Below, 10 films that contain manganese are compared by their work function and maximum atomic spin moment. Every entry is a calculated result, obtained with PBE in CP2K 2026.2. Before these calculations, all structures were relaxed with PBEsol.

```
crystal           crystal structure                     film  work function (eV)  max. spin moment of an atom (μB)
LaMnAs(100)                       –   8 Å, La at the surface                2.62                               2.1
MgMn2AlGe2(001)                   –  12 Å, Mg at the surface                3.73                               2.2
MnFe3B4(001)                      –   8 Å, Mn at the surface                4.65                               3.0
Y5Mn5Al3Ga2(100)                  –  10 Å, Ga at the surface                3.57                               3.3
MnAl2B6(10-11)                    –  12 Å, Mn at the surface                4.56                               3.4
MnGa2Ni4Re(100)                   –   8 Å, Re at the surface                4.90                               3.7
Mn2PtIr(001)                   C2/m                    4.3 Å                4.74                               3.9
Mn2Ni5W3(110)                     –   9 Å, Mn at the surface                4.32                               4.0
MnNi2Se3(001)                     –   8 Å, Ni at the surface                4.68                               4.1
MnSe(10-10)               NiAs type                    6.5 Å                4.74                               4.2
```

The maximum atomic spin moment ranges from 2.1 μB for LaMnAs(100) to 4.2 μB for MnSe(10-10). A larger work function usually goes together with a larger maximum atomic spin moment in this table.

The tendency does not hold for MnGa2Ni4Re(100) and MnNi2Se3(001): MnGa2Ni4Re(100) has the larger work function, 4.90 eV against 4.68 eV, but a smaller maximum atomic spin moment, 3.7 μB against 4.1 μB. MnFe3B4(001) and Mn2Ni5W3(110) likewise do not follow the tendency. With 4.65 eV, MnFe3B4(001) has a larger work function than Mn2Ni5W3(110), which reaches 4.32 eV. The maximum atomic spin moment of MnFe3B4(001) is nonetheless smaller, at 3.0 μB against 4.0 μB. Among the 3 entries that contain nickel, the mean maximum atomic spin moment is 3.9 μB. Among the other entries, it is 3.2 μB.